We run PBEsol calculations in VASP on 8 crystals that contain germanium and collect their Fermi velocity and mean nearest-neighbour distance in the table below. We work out the mean atomic mass from the formula, so it isn't a result of the calculations.

```
crystal   structure  mean Fermi velocity (×10⁵ m/s)  mean nearest-neighbour distance (Å)  mean atomic mass (u)
PdGeO2         R-3m                             2.5                                 2.03                  52.8
ZrTaSiGe       Pmmm                             5.9                                 2.67                  93.2
V2GePb         Pmmm                             3.4                                 2.66                  95.4
BaSiGe          R3m                             3.8                                 2.82                  79.3
MgGeSb2         R3m                             3.9                                 2.67                  85.1
ZrGeSnC        P3m1                             3.6                                 2.26                  73.6
PdPtSiGe       P4mm                             8.0                                 2.48                 100.6
V2GeSn          R3m                             3.1                                 2.39                  73.3
```

Of all these crystals, PdGeO2 shows the lowest Fermi velocity at 2.5 ×10⁵ m/s, while PdPtSiGe reaches 8.0 ×10⁵ m/s, the highest Fermi velocity here. When the Fermi velocity goes up, the mean atomic mass mostly goes up with it. Take BaSiGe and V2GePb. The Fermi velocity of BaSiGe is higher, 3.8 ×10⁵ m/s against 3.4 ×10⁵ m/s, but its mean atomic mass, 79.3 u, is lower than that of V2GePb, 95.4 u. We get a mean Fermi velocity of 5.9 ×10⁵ m/s for the 3 crystals that contain silicon and 3.3 ×10⁵ m/s for all the others.